Crystals that contain aluminium: minimum direct gaps

The following 8 crystals that contain aluminium were calculated with HSE03 in VASP 6.6.1, and the table reports their minimum direct gaps. Before these calculations, all structures were relaxed with LDA. Unlike the other columns, the mean atomic mass is obtained from the formula rather than from the calculations.

```json
[
  {"crystal": "Al3In3Sb5As", "structure": "P3m1", "mean atomic mass (u)": 92.43, "minimum direct gap (eV)": 0.24},
  {"crystal": "Al2GaSbP2", "structure": "P3m1", "mean atomic mass (u)": 51.23, "minimum direct gap (eV)": 0.60},
  {"crystal": "Al2GaSbAs2", "structure": "P3m1", "mean atomic mass (u)": 65.88, "minimum direct gap (eV)": 0.69},
  {"crystal": "GaAlAs2", "structure": "R3m", "mean atomic mass (u)": 61.64, "minimum direct gap (eV)": 1.70},
  {"crystal": "Al2AsP", "structure": "P3m1", "mean atomic mass (u)": 39.96, "minimum direct gap (eV)": 2.42},
  {"crystal": "Sc2Al3GaN6", "structure": "P3m1", "mean atomic mass (u)": 27.05, "minimum direct gap (eV)": 2.92},
  {"crystal": "Al3GaIn2N6", "structure": "P3m1", "mean atomic mass (u)": 38.70, "minimum direct gap (eV)": 3.45},
  {"crystal": "LaAlO3", "structure": "R-3", "mean atomic mass (u)": 42.78, "minimum direct gap (eV)": 5.63}
]
```

Among the crystals listed, LaAlO3 has the largest minimum direct gap, at 5.63 eV, while Al3In3Sb5As has the smallest, at 0.24 eV. In general, the minimum direct gap falls as the mean atomic mass rises, though not in every case.

LaAlO3 and Sc2Al3GaN6 run counter to this tendency. LaAlO3 has the higher mean atomic mass of the two, 42.78 u against 27.05 u, but a larger minimum direct gap, 5.63 eV against 2.92 eV. Splitting the table by whether the crystals contain antimony gives mean minimum direct gaps of 0.51 eV for those 3 and 3.22 eV for the rest. Whether all of these crystals can actually be made is not shown by such calculations, and some are known only on paper.